## Calculated basal-plane lattice thermal conductivity at 300 K and maximum zone-centre phonon frequency without LO shift of crystals of space group P3m1 that contain phosphorus

The basal-plane lattice thermal conductivity at 300 K and maximum zone-centre phonon frequency without LO shift given here for 7 crystals of space group P3m1 that contain phosphorus are calculated values, obtained with PET-OMAD-S in UPET 0.3.1.

```
crystal,basal-plane lattice thermal conductivity at 300 K (W/(m K)),"max. phonon at Γ, no LO shift (cm⁻¹)"
Al2GaP3,48,432.9
Al2Ga4As3P3,34,427.2
Al6SbAs4P,28,412.0
Al6Sb2AsP3,24,432.6
Ga6Sb2AsP3,16,355.7
Al2Ga4Sb3P3,14,411.9
In6Sb2AsP3,7,311.3
```

Among the crystals listed, Al2GaP3 has the highest maximum zone-centre phonon frequency without LO shift, at 432.9 cm⁻¹, and In6Sb2AsP3 the lowest, at 311.3 cm⁻¹. A higher basal-plane lattice thermal conductivity at 300 K is in general accompanied by a higher maximum zone-centre phonon frequency without LO shift. The tendency is not followed by Al2Ga4As3P3 and Al6Sb2AsP3. Although the basal-plane lattice thermal conductivity at 300 K of Al2Ga4As3P3 is higher (34 W/(m K) against 24 W/(m K)), its maximum zone-centre phonon frequency without LO shift is lower than that of Al6Sb2AsP3 (427.2 cm⁻¹ against 432.6 cm⁻¹). A steady fall of the maximum zone-centre phonon frequency without LO shift is found along the series Al6Sb2AsP3 432.6 cm⁻¹, Ga6Sb2AsP3 355.7 cm⁻¹, In6Sb2AsP3 311.3 cm⁻¹, where only one element changes down a group.